# Computed minimum direct gap and density of states near the Fermi level across single layers

We report the minimum direct gap and density of states near the Fermi level of 6 single layers, calculated at the PBEsol level with GPAW 26.7.0.

\begin{tabular}{lrr}
\hline
crystal & minimum direct gap (eV) & DOS within 0.2 eV of the Fermi level (states/eV per atom) \\
\hline
ZnAl2O4 & 1.7 & 0.1 \\
ZnAl2Se4 & 1.3 & 0.2 \\
GaSbSe3 & 1.1 & 0.3 \\
TiS2 & 1.0 & 0.2 \\
GaSbTe2S & 0.7 & 0.4 \\
Ga2Te2Se & 0.7 & 0.4 \\
\hline
\end{tabular}

As a general tendency, the density of states near the Fermi level is lower in crystals whose minimum direct gap is larger. For GaSbSe3 and TiS2 the pattern is reversed: GaSbSe3 leads in minimum direct gap (1.1 eV against 1.0 eV), yet its density of states near the Fermi level is higher (0.3 states/eV per atom against 0.2 states/eV per atom).